For 8 crystals that contain calcium, degree of spin polarisation near the Fermi level, density of states near the Fermi level and maximum atomic spin moment were calculated with LDA using FLEUR MaX-R8.1. The results are given below. Prior to these calculations, all structures had been relaxed with PBE. Unlike the other columns, the mean atomic mass does not come from the calculations but from the formula.

| crystal | mean atomic mass (u) | degree of spin polarisation (%) | DOS within 0.2 eV of the Fermi level (states/eV per atom) | max. spin moment of an atom (μB) |
|---|---|---|---|---|
| CaMn3Te4 (P-3m1) | 89.4 | 8.15 | 0.7 | 3.89 |
| Ca2NbVO6 (P4/mmm) | 32.0 | 11.09 | 0.3 | 0.42 |
| SrCaRu2O6 (P4/mmm) | 42.6 | 11.86 | 0.9 | 0.51 |
| CaRuO3 (cubic perovskite) | 37.8 | 14.99 | 0.8 | 0.71 |
| CaRuO3 (I4/mcm) | 37.8 | 17.18 | 0.8 | 0.60 |
| Ca2NbMnO6 (P4/mmm) | 32.4 | 27.19 | 0.2 | 2.94 |
| SrCaFe2O6 (P4/mmm) | 33.5 | 32.23 | 0.2 | 2.64 |
| Ca2NbFeO6 (P4/mmm) | 32.5 | 45.79 | 0.3 | 2.41 |

The 3 crystals that contain ruthenium have a mean density of states near the Fermi level of 0.8 states/eV per atom. For the others the mean is 0.3 states/eV per atom. A higher density of states near the Fermi level mostly goes with a higher mean atomic mass in this table. The tendency does not hold for Ca2NbVO6 compared with SrCaFe2O6. With density of states near the Fermi level values of 0.3 states/eV per atom and 0.2 states/eV per atom, their mean atomic masses are 32.0 u and 33.5 u, so the mean atomic mass of Ca2NbVO6 is lower.